For 12 point defects in crystals that contain selenium, we calculated the change in volume per atom, distance to the site's neighbours and maximum gap near the Fermi level with PBE in GPAW, and the results are gathered in the table below.

```
crystal	crystal structure	defect	change in volume (%)	mean distance to neighbours (Å)	max. gap near the Fermi level (eV)
PbSe	rock salt	6.25% Bi	-0.231	3.03	0.246
Li4SeS	R-3m	14.3% As	1.611	2.62	2.287
Zn2TeSe	P3m1	12.5% Al	2.151	2.61	0.640
CdSe	wurtzite	Mg-doped, cell of 36 atoms	-0.529	2.61	0.650
ZnBeTeSe	P3m1	Li-doped, cell of 36 atoms	1.179	2.59	1.222
Zn2Cd4Te3Se3	Cm	8.33% Al	-0.216	2.54	0.478
CaCdSeS	Pmm2	12.5% Ga	-0.404	2.52	1.519
Mg3Zn3SeS5	P3m1	20% P	0.897	2.51	0.840
Zn8SeS7	P3m1	4.17% Li	-0.014	2.41	1.736
ZnCdSeS	Pmm2	12.5% Al, +2% biaxial strain in the (010) plane	0.628	2.40	0.870
Ga2Se3	Cc	25% Si	2.361	2.38	0.413
Be4Se3S	P-43m	As-doped, cell of 32 atoms	1.024	2.23	2.256
```

Knowing the distance to the site's neighbours of a crystal here tells us little about its maximum gap near the Fermi level. Li4SeS with 14.3% As and Zn2TeSe with 12.5% Al have nearly the same distance to the site's neighbours (2.62 Å and 2.61 Å), yet their values of maximum gap near the Fermi level differ clearly: 2.287 eV against 0.640 eV. The distance to the site's neighbours ranges from 2.23 Å for As-doped Be4Se3S up to 3.03 Å for PbSe with 6.25% Bi.